## Calculated density, mean nearest-neighbour distance and formation energy for crystals that contain selenium

We calculated the density, mean nearest-neighbour distance and formation energy of 14 crystals that contain selenium with r2SCAN+rVV10, using VASP 6.6.1. The table collects the results. The column with the mean atomic mass needs no calculation. The formula fixes it.

| crystal | density (g/cm³) | mean atomic mass (u) | mean nearest-neighbour distance (Å) | formation energy (eV/atom) |
|---|---|---|---|---|
| Ni2As2Se3S3 (R3) | 5.07 | 60.0 | 2.334 | -0.165 |
| Ni2Bi2Se3S3 (R3) | 6.59 | 86.8 | 2.420 | -0.284 |
| PtSnSe2S2 (C2/m) | 6.34 | 89.3 | 2.479 | -0.475 |
| ReW2MoSe8 (Pmm2) | 8.57 | 106.8 | 2.520 | -0.530 |
| TaWMo2Se8 (P-6m2) | 7.79 | 99.0 | 2.548 | -0.747 |
| ZrVSe4 (P2/m) | 5.52 | 76.3 | 2.570 | -1.157 |
| HfPdSe4 (P2/m) | 7.16 | 100.1 | 2.571 | -0.862 |
| TaWTeSe3 (P3m1) | 8.86 | 121.6 | 2.600 | -0.579 |
| Zr2TiSe4S2 (P-3m1) | 4.80 | 67.8 | 2.609 | -1.527 |
| HfPtTe2Se2 (P3m1) | 8.27 | 131.1 | 2.667 | -0.828 |
| Mo4Te7Se (Cm) | 7.46 | 113.0 | 2.677 | -0.350 |
| Ge2Sb2Se5 (P3m1) | 5.87 | 87.1 | 2.742 | -0.182 |
| Ta3WTe7Se (Pm) | 9.06 | 141.6 | 2.754 | -0.346 |
| Sb4SeS (P-3m1) | 6.01 | 99.7 | 2.843 | -0.105 |

The density ranges from 4.80 g/cm³ for Zr2TiSe4S2 up to 9.06 g/cm³ for Ta3WTe7Se. Crystals with a higher mean atomic mass mostly have a higher density too. HfPdSe4 and TaWMo2Se8 go against this. HfPdSe4 has the higher mean atomic mass, 100.1 u to 99.0 u, while its density of 7.16 g/cm³ is lower than the 7.79 g/cm³ of TaWMo2Se8. The atoms of HfPdSe4 are heavier, yet HfPdSe4 is the less dense of the two. The reason is volume: each atom takes up 23.226 Å³ in HfPdSe4, against 21.121 Å³ in TaWMo2Se8. Density is mean atomic mass over volume per atom, so the extra room outweighs the extra mass.